### Computed defect formation energy and maximum shift of a host atom for point defects in crystals that contain nickel

Below are 15 point defects in crystals that contain nickel. The defect formation energy and maximum shift of a host atom in the table come from MACE-MPA-0 calculations run in MACE.

```
crystal     crystal structure                                                                        defect  defect formation energy (eV)  max. shift of a host atom (Å)
GaNi7P2                I4/mmm                                   Ni vacancy (12-fold site), cell of 49 atoms                          0.96                           0.04
BeNi                   P4/mmm  Be-on-Ni antisite, −0.8% biaxial strain in the (001) plane, cell of 32 atoms                          0.00                           0.04
CoNiCu                   P3m1                                                  Co vacancy, cell of 26 atoms                          1.36                           0.06
Al2CoNi                  Imm2                                    Co vacancy (site 1 of 3), cell of 23 atoms                          0.96                           0.06
Ta3Ni2Si                Fd-3m                                                  Ta vacancy, cell of 23 atoms                          2.63                           0.07
Ni2AuSn               Heusler                                           Ni-on-Sn antisite, cell of 32 atoms                          1.39                           0.07
Al2CoNi3                 P4mm                             Al-on-Ni antisite (site 1 of 3), cell of 24 atoms                         -0.39                           0.09
NiAs                NiAs type                                                  Ni vacancy, cell of 31 atoms                          0.78                           0.11
Al6CoNiRu4               Cmmm                                    Al vacancy (8-fold site), cell of 35 atoms                          3.65                           0.11
NiAu                     R-3m                                           Ni-on-Au antisite, cell of 32 atoms                         -0.41                           0.13
Al3NiRu                  I4mm                                                  Ru vacancy, cell of 24 atoms                          2.04                           0.16
Co2NiSi6                P-3m1                                                  Co vacancy, cell of 35 atoms                          2.71                           0.18
CoNiPtSi3                 R3m                                           Pt-on-Ni antisite, cell of 24 atoms                         -0.25                           0.19
Al3NiCuPt                P4mm                                           Al-on-Cu antisite, cell of 24 atoms                          1.21                           0.36
NiSi2                fluorite                                              C interstitial, cell of 25 atoms                          2.90                           0.59
```

Of these crystals, 4 contain silicon. Their mean maximum shift of a host atom is 0.26 Å, while the others have a mean of 0.11 Å. The maximum shift of a host atom does not follow the defect formation energy in any clear way across these crystals. The defect energies are for neutral defects, with atoms exchanged against the pure elements.